**Calculated density, band gap and volume per atom of crystals of space group P31m**

For 11 crystals of space group P31m we calculated the density, band gap and volume per atom with r2SCAN, running VASP, and the results are summarised below. Note on the columns: the mean atomic mass is taken from the formula, not calculated.

```
crystal      density (g/cm³)  band gap (eV)  mean atomic mass (u)  volume per atom (Å³)
Al2GaIn3Sb6              5.2          0.477                   100                  32.2
Cd5HgSe6                 5.9          0.766                   103                  29.1
Zn6P3I2Br                4.4          0.920                    68                  25.6
SiGe8Sn3                 5.2          0.000                    80                  25.5
Si5Sn                    3.2          0.424                    43                  22.2
GePb6C5                  9.3          0.000                   115                  20.5
In5BN6                   6.9          0.432                    56                  13.5
Al3B3Sb2PN3              4.5          0.000                    36                  13.4
Ti5SiC6                  4.0          0.000                    28                  11.7
AlGa5N6                  5.7          2.718                    38                  11.3
Al5InN6                  4.1          3.643                    28                  11.1
```

The density ranges from 3.2 g/cm³ for Si5Sn to 9.3 g/cm³ for GePb6C5. Crystals with a higher mean atomic mass tend to have a higher density as well. Compare Al2GaIn3Sb6 and In5BN6: 100 u against 56 u for the mean atomic mass, but 5.2 g/cm³ against 6.9 g/cm³ for the density, so the density of Al2GaIn3Sb6 is lower despite its higher mean atomic mass. Al2GaIn3Sb6 is less dense than In5BN6 despite its heavier atoms, because they take up more room (32.2 Å³ per atom against 13.5 Å³). The tendency also fails for Zn6P3I2Br and AlGa5N6, where Zn6P3I2Br has the higher mean atomic mass, at 68 u against 38 u, while its density of 4.4 g/cm³ is lower than the 5.7 g/cm³ of AlGa5N6. The lower density of Zn6P3I2Br comes from the room its atoms occupy, 25.6 Å³ per atom against 11.3 Å³ for AlGa5N6, which outweighs their greater mass.